Crystals of space group R-3c that contain oxygen: calculated volume per atom, density, lattice parameter c and formation energy

The table contains 11 crystals of space group R-3c that contain oxygen. For each crystal it shows the volume per atom, density, lattice parameter c and formation energy, calculated with SevenNet-l3i5 in SevenNet 0.13.0.

| crystal | volume per atom (Å³) | density (g/cm³) | c (Å) | formation energy (eV/atom) |
|---|---|---|---|---|
| Y2O3 | 15.0 | 5.01 | 15.2639 | −3.51 |
| YTiO3 | 11.8 | 5.21 | 13.0704 | −3.14 |
| LaGaO3 | 12.2 | 7.01 | 13.4636 | −2.68 |
| YGaO3 | 11.4 | 6.02 | 13.0550 | −2.63 |
| TiBO3 | 9.6 | 3.70 | 14.9859 | −2.60 |
| LuAsO3 | 13.6 | 7.25 | 14.8710 | −2.11 |
| LaCuO3 | 11.8 | 7.05 | 13.2174 | −2.01 |
| LaAgO3 | 14.0 | 7.00 | 13.5619 | −1.67 |
| In2O3 | 13.3 | 6.95 | 14.7866 | −1.56 |
| ZrPb4O6 | 17.1 | 8.98 | 12.2353 | −1.54 |
| AgSbO3 | 12.4 | 7.45 | 13.7601 | −0.89 |

Of all crystals in the table, AgSbO3 has the highest formation energy and Y2O3 the lowest. When the crystals are compared by density, those with a higher density mostly also have a higher formation energy. The tendency does not hold for LuAsO3 and In2O3. For LuAsO3, the density is 7.25 g/cm³ and the formation energy is −2.11 eV/atom. For In2O3, they are 6.95 g/cm³ and −1.56 eV/atom. So LuAsO3 has the higher density but the lower formation energy. Averaged over the 3 crystals that contain yttrium, the formation energy is −3.09 eV/atom. Averaged over the rest, it is −1.88 eV/atom.